We calculated change in volume per atom, density of states near the Fermi level and distance to the site's neighbours for 20 point defects in crystals that contain nitrogen with PBEsol, using the unnamed plane-wave code. The table gives the results.

| crystal | crystal structure | defect | change in volume (%) | DOS within 0.4 eV of the Fermi level (states/eV per atom) | mean distance to neighbours (Å) |
|---|---|---|---|---|---|
| Ta2NbN3 | P3 | Mo-doped, cell of 36 atoms | −0.3 | 0.2 | 2.0134 |
| ZrTi5CrN7 | I4mm | 10% Fe | −1.0 | 0.5 | 2.0869 |
| Ta4Nb4CN3 | P3m1 | W-doped, cell of 48 atoms | −0.2 | 0.4 | 2.1336 |
| Ti3NbCN3 | R3m | Mo-doped, cell of 32 atoms | 0.4 | 0.4 | 2.1581 |
| Ti2N | rutile | 25% Hf | 6.4 | 0.5 | 2.1934 |
| B7P2N5 | R3m | 16.7% Te | 1.9 | 0.1 | 2.2063 |
| Sc3GeN2 | P6_3/mmc | C-doped, cell of 36 atoms | 0.8 | 0.2 | 2.2347 |
| ZrHfTiN3 | Imm2 | B-doped, cell of 30 atoms | 1.2 | 0.4 | 2.2366 |
| WMoN2 | P3m1 | O-doped, cell of 32 atoms | 0.2 | 0.4 | 2.2374 |
| Nb2CN | Pm | 12.5% B | 0.6 | 0.4 | 2.2462 |
| Zr2Hf3N5 | R-3m | C-doped, cell of 30 atoms | 0.6 | 0.3 | 2.2489 |
| Hf5VC2N4 | Cm | Zr-doped, cell of 36 atoms | 0.2 | 0.3 | 2.2599 |
| Nb4CN2 | I-4m2 | P-doped, cell of 35 atoms | 2.6 | 0.5 | 2.3646 |
| WN | P6_3/mmc | Sb-doped, cell of 32 atoms | 2.7 | 0.4 | 2.3981 |
| Hf5TaCN5 | P3m1 | P-doped, cell of 48 atoms | 1.7 | 0.3 | 2.4028 |
| Zr2Hf2CN3 | R3m | S-doped, cell of 32 atoms | 2.9 | 0.3 | 2.4714 |
| Ta3Nb2N5 | Amm2 | 20% S | 8.7 | 0.2 | 2.4767 |
| In8As5N3 | I-4m2 | S-doped, cell of 32 atoms | −0.6 | 0.1 | 2.5848 |
| AcN | wurtzite | Ge-doped, cell of 48 atoms | 1.7 | 0.3 | 2.9501 |
| Sc3InN | Pm-3m | Ge-doped, cell of 35 atoms | −1.0 | 0.5 | 3.0786 |

No clear link between the change in volume per atom and the distance to the site's neighbours appears here.